Crystals of space group R3m that contain phosphorus: computed mean nearest-neighbour distance, formation energy and density

We calculated mean nearest-neighbour distance, formation energy and density for 15 crystals of space group R3m that contain phosphorus with PBE in VASP 6.6.1, and the results are collected in the table below. Keep in mind that the mean atomic mass is taken from the formula rather than calculated.

```
crystal        mean nearest-neighbour distance (Å)  mean atomic mass (u)  formation energy (eV/atom)  density (g/cm³)
B4As2PN                                       1.87                    30                       0.029            4.301
AlInB2P4                                      2.13                    36                      -0.048            3.453
Co2PBr                                        2.21                    57                       0.007            5.297
Ga4P3N                                        2.23                    48                      -0.260            4.314
Cu4SnP10                                      2.25                    46                      -0.148            4.072
Al5B2As5P2                                    2.29                    42                      -0.231            3.502
Al2Ga3P5                                      2.38                    42                      -0.504            3.328
AlGa3In3P7                                    2.42                    57                      -0.337            4.078
Ga7As5P2                                      2.44                    66                      -0.361            4.793
Al4In4SbAs3P4                                 2.47                    65                      -0.333            4.186
Ga2In2SbP3                                    2.51                    73                      -0.172            4.684
AlIn4P5                                       2.51                    64                      -0.293            4.218
Al2In5As3P4                                   2.54                    70                      -0.289            4.455
In4BiAsP2                                     2.65                   101                      -0.116            5.510
In2BiP                                        2.68                   117                      -0.022            5.929
```

Of all the crystals listed, In2BiP has the highest density (5.929 g/cm³) and Al2Ga3P5 the lowest (3.328 g/cm³). In most cases a higher density goes along with a higher mean atomic mass. B4As2PN goes against this: its density is higher than that of Cu4SnP10 (4.301 g/cm³ against 4.072 g/cm³), yet its mean atomic mass is lower (30 u against 46 u). Even with heavier atoms, Cu4SnP10 comes out less dense than B4As2PN. That is down to volume per atom: 18.559 Å³ for Cu4SnP10 versus 11.489 Å³ for B4As2PN. A further case is Co2PBr. With 5.297 g/cm³, it has the higher density compared with 4.455 g/cm³ for Al2In5As3P4, yet its mean atomic mass of 57 u is lower than the 70 u found for Al2In5As3P4. Al2In5As3P4 has the heavier atoms, yet it is the less dense of the two. The reason is that its atoms take up more room, 26.002 Å³ per atom against 17.927 Å³ for Co2PBr. For density, the mean is 3.889 g/cm³ across the 7 crystals that contain aluminium and 4.862 g/cm³ across the others. Expect the PBE densities to run slightly low, since volumes from PBE are usually slightly larger than measured. These results say nothing about whether each crystal can be made. A few of them exist only on paper.